I ran 9 crystals that contain gallium through UPET 0.3.1 at the PET-MAD-S 1.6 level. The table gives their Young's modulus and volume per atom. These calculations do not show whether all of these crystals can be made. Some exist only on paper.

\begin{tabular}{lrrr}
\hline
crystal & structure & Young's modulus (GPa) & volume per atom (Å³) \\
\hline
AlGa2AsN4 & Pm & 199.3 & 11.82 \\
Ga6AsN5 & P31m & 224.4 & 12.87 \\
Ti12GaIn2Sn & P-6m2 & 128.6 & 17.53 \\
Ga5SbAs2P2 & Cm & 103.0 & 22.80 \\
Ga6SbAs5 & P31m & 96.8 & 23.77 \\
AlGaSbP & R3m & 85.1 & 24.48 \\
AlGaInAs3 & Imm2 & 87.9 & 24.63 \\
Ga5Sb4P & I-4 & 84.7 & 26.90 \\
Ga3InSb2As2 & P3m1 & 73.6 & 27.28 \\
\hline
\end{tabular}

The highest Young's modulus in the table belongs to Ga6AsN5 (224.4 GPa). The lowest belongs to Ga3InSb2As2 (73.6 GPa). Volume per atom and Young's modulus tend to go opposite ways. Where the volume per atom is larger, the Young's modulus is usually lower. AlGa2AsN4 and Ga6AsN5 are a counterexample. With 12.87 Å³ against 11.82 Å³, Ga6AsN5 has the larger volume per atom. But its Young's modulus is higher: 224.4 GPa, against 199.3 GPa for AlGa2AsN4. I split the table. The 5 crystals that contain antimony average 88.6 GPa in Young's modulus. The remaining ones average 160.1 GPa.